Log entry: lattice parameter a and elastic constant C13 of crystals of space group P-4m2 that contain phosphorus

For 12 crystals of space group P-4m2 that contain phosphorus I ran LDA calculations in SIESTA to get the lattice parameter a and elastic constant C13. The values are in the table. The mean atomic mass is fixed by the formula, so it is not part of the calculated results.

```
crystal     mean atomic mass (u)   a (Å)  C13 (GPa)
In2BiP                    117.40  4.4174         41
In3AuP2Te2                107.32  4.2953         55
In3CuP2Te2                 90.64  4.2412         52
In2AsP                     83.88  4.2172         51
Mg2PbP2                    63.55  3.7122         38
GaInP2                     61.62  3.9794         58
Ga2AsP                     61.34  3.9111         56
InBP2                      46.89  3.5503         74
GaBP2                      35.62  3.4646         76
B2AsP                      31.88  3.2817         76
AlBP2                      24.93  3.4670         76
B2PN                       16.65  2.8705        120
```

As a rough rule, a higher mean atomic mass comes with a lower elastic constant C13 in these crystals. Compare In3AuP2Te2 and Mg2PbP2. The mean atomic mass of In3AuP2Te2 is higher (107.32 u against 63.55 u), and still its elastic constant C13 is higher (55 GPa against 38 GPa). Averaged over the 5 crystals that contain boron, the elastic constant C13 is 84 GPa. For the rest it is 50 GPa. B2PN has the highest elastic constant C13 in the table (120 GPa), and Mg2PbP2 has the lowest elastic constant C13 (38 GPa).